SIESTA calculations with RPBE gave the lattice parameter c and density of states near the Fermi level of the 7 crystals of space group P-62m tabulated below.

```
crystal  c (Å)  DOS within 0.2 eV of the Fermi level (states/eV per atom)
TiCoSi    3.73                                                       0.79
Hf2P      3.72                                                       0.73
Zr2P      3.78                                                       0.74
TiWSi     3.31                                                       0.92
TiMoSi    3.31                                                       0.97
TiNiSi    3.71                                                       0.66
Ti2P      3.53                                                       0.91
```

The highest density of states near the Fermi level belongs to TiMoSi (0.97 states/eV per atom), the lowest density of states near the Fermi level to TiNiSi (0.66 states/eV per atom). Lattice parameter c and density of states near the Fermi level tend to run opposite ways: a larger lattice parameter c mostly means a lower density of states near the Fermi level. TiCoSi is an exception: its lattice parameter c is larger than that of TiNiSi (3.73 Å against 3.71 Å), yet its density of states near the Fermi level is higher (0.79 states/eV per atom against 0.66 states/eV per atom). Down the group, the density of states near the Fermi level decreases step by step: Ti2P 0.91 states/eV per atom, Zr2P 0.74 states/eV per atom, Hf2P 0.73 states/eV per atom.